Gathered in the table are 8 crystals of space group P-42_1m, together with their maximum atomic spin moment and mean nearest-neighbour distance as calculated with VASP using PBEsol.

| crystal | max. spin moment of an atom (μB) | mean nearest-neighbour distance (Å) |
|---|---|---|
| LiMnPO4 | 4.446 | 1.69 |
| Li2MnF6 | 2.931 | 1.81 |
| Ba2CoSi2O7 | 2.542 | 1.83 |
| VCr2O6 | 2.255 | 1.87 |
| VGeO4 | 0.980 | 1.90 |
| VCrWO6 | 2.710 | 1.93 |
| NbVO4 | 1.606 | 1.96 |
| TiTaO4 | 0.563 | 1.99 |

The largest maximum atomic spin moment in the set belongs to LiMnPO4 (4.446 μB), and the smallest to TiTaO4 (0.563 μB). The data suggest that the mean nearest-neighbour distance is generally smaller in crystals whose maximum atomic spin moment is larger. A counterexample is provided by VCrWO6, whose maximum atomic spin moment is larger than that of VCr2O6 (2.710 μB against 2.255 μB) while its mean nearest-neighbour distance is larger (1.93 Å against 1.87 Å).